# Effective electron mass, band gap, volume per atom and formation energy for crystals that contain oxygen

The table holds calculated effective electron mass, band gap, volume per atom and formation energy. It covers 10 crystals that contain oxygen. The method is PW91, and the program is VASP. Measured band gaps are usually larger than those from PW91. Expect small errors from PW91. Volumes come out slightly large, and densities slightly low.

```
crystal             electron mass (mₑ)  band gap (eV)  volume per atom (Å³)  formation energy (eV/atom)
LaLu2YO6 (P4/mmm)                 1.03            2.1                  14.8                     -3.1594
LaLuO3 (I4/mcm)                   1.03            3.0                  14.6                     -3.5579
Sc2AlGaO6 (P-6m2)                 0.55            3.0                  11.0                     -3.0686
K2ZnS2O6 (R-3m)                   0.54            3.8                  14.3                     -1.6152
Sr2ScNbO6 (P4/mmm)                0.42            0.7                  13.8                     -3.1187
SrTiSnPbO6 (Pmmm)                 0.39            2.5                  13.1                     -2.3227
ZrHfSiGeO8 (Pmmm)                 0.32            1.3                  11.1                     -2.6872
ZrGeO4 (P-4m2)                    0.25            0.9                  11.0                     -2.3700
Cs2Ga2SO3 (R-3m)                  0.22            1.9                  22.9                     -1.5689
SrCaSn2O6 (Fm-3m)                 0.19            1.2                  13.7                     -2.2262
```

The formation energy ranges from -3.5579 eV/atom for LaLuO3 to -1.5689 eV/atom for Cs2Ga2SO3. A larger effective electron mass tends to go with a lower formation energy. K2ZnS2O6 and ZrHfSiGeO8 run against this tendency. The effective electron mass of K2ZnS2O6 is larger, at 0.54 mₑ against 0.32 mₑ. Yet its formation energy is higher, at -1.6152 eV/atom against -2.6872 eV/atom.